## A comparison of density, lattice parameter a and formation energy across crystals of space group R3m that contain arsenic

The table below lists the density, lattice parameter a and formation energy of 8 crystals of space group R3m that contain arsenic, all calculated with PBE+D3(BJ) in CP2K 2026.2.

```
crystal      density (g/cm³)   a (Å)  formation energy (eV/atom)
In5Sb3AsP               5.42  4.4884                      -0.064
In5SbAs2P2              5.23  4.3324                      -0.143
Ga6InSb4As3             5.40  4.2555                      -0.134
Ga5Sb3AsP               5.21  4.1950                      -0.160
Al5Sb3AsP               3.87  4.1851                      -0.195
AlGaIn2As4              5.03  4.1756                      -0.245
Ga2In2AsP3              4.70  4.0515                      -0.258
Al2AsP                  3.08  3.9327                      -0.523
```

The lattice parameter a ranges from 3.9327 Å for Al2AsP up to 4.4884 Å for In5Sb3AsP. There is a general tendency for the formation energy to be higher where the lattice parameter a is larger.

One exception concerns In5SbAs2P2 and Ga6InSb4As3. The lattice parameter a is larger for In5SbAs2P2 (4.3324 Å) than for Ga6InSb4As3 (4.2555 Å), while the formation energy of In5SbAs2P2, at -0.143 eV/atom, is lower than that of Ga6InSb4As3, at -0.134 eV/atom. Going down the group in the series Al5Sb3AsP 4.1851 Å, Ga5Sb3AsP 4.1950 Å, In5Sb3AsP 4.4884 Å, the lattice parameter a goes up at every step.